### Computed density of states near the Fermi level and volume per atom across crystals of space group P-31m

Calculations with VASP at the LDA level have now been completed for 9 crystals of space group P-31m, and the table gives their density of states near the Fermi level and volume per atom.

```
crystal  DOS within 0.2 eV of the Fermi level (states/eV per atom)  volume per atom (Å³)
Nb2C                                                           0.5                 13.54
V6CN2                                                          0.5                 10.17
W2Si                                                           0.4                 17.25
Mo2C                                                           0.6                 12.09
W2C                                                            0.5                 12.22
Ta2C                                                           0.4                 13.43
Ta6CN2                                                         0.3                 13.09
AlPbTe3                                                        0.6                 30.24
Nb6CN2                                                         0.4                 13.38
```

At 30.24 Å³, the volume per atom of AlPbTe3 is the largest in the set, while V6CN2 comes lowest with 10.17 Å³. Across these crystals, volume per atom does not follow density of states near the Fermi level in any obvious way. In the series V6CN2 10.17 Å³, Nb6CN2 13.38 Å³, Ta6CN2 13.09 Å³, where one element moves down its group, the volume per atom neither rises nor falls all the way.